### Crystals of space group C2 that contain sulfur and their calculated lattice parameter c, maximum zone-centre phonon frequency without LO shift and band gap

Calculated values of the lattice parameter c, maximum zone-centre phonon frequency without LO shift and band gap for 8 crystals of space group C2 that contain sulfur are summarized below. The calculations used PBEsol as implemented in CP2K.

| crystal | c (Å) | max. phonon at Γ, no LO shift (cm⁻¹) | band gap (eV) |
|---|---|---|---|
| Li2ZnSiSe2S2 | 5.3302 | 506 | 2.07 |
| HfTiSe2S2 | 5.6379 | 407 | 1.21 |
| SiGeSe2S2 | 5.5598 | 509 | 1.38 |
| ZnAu2SiSe2S2 | 5.6326 | 451 | 0.51 |
| ZnAg2SiSe2S2 | 5.4214 | 480 | 0.61 |
| HfSnSe2S2 | 5.6886 | 351 | 0.78 |
| ZrHfSe2S2 | 5.7824 | 374 | 1.43 |
| ZnCu2SiSe2S2 | 5.3797 | 466 | 0.61 |

As a rule, though not without exceptions, the crystals with the higher maximum zone-centre phonon frequencies without LO shift show the smaller lattice parameters c. An example that departs from the trend is SiGeSe2S2. Its maximum zone-centre phonon frequency without LO shift of 509 cm⁻¹ lies above the 466 cm⁻¹ of ZnCu2SiSe2S2, yet its lattice parameter c is larger: 5.5598 Å against 5.3797 Å. The maximum zone-centre phonon frequency without LO shift ranges from 351 cm⁻¹ for HfSnSe2S2 to 509 cm⁻¹ for SiGeSe2S2. A mean maximum zone-centre phonon frequency without LO shift of 482 cm⁻¹ is found for the 5 crystals that contain silicon, compared with 377 cm⁻¹ for the rest.

The band gaps obtained with PBEsol are, as a rule, smaller than measured band gaps.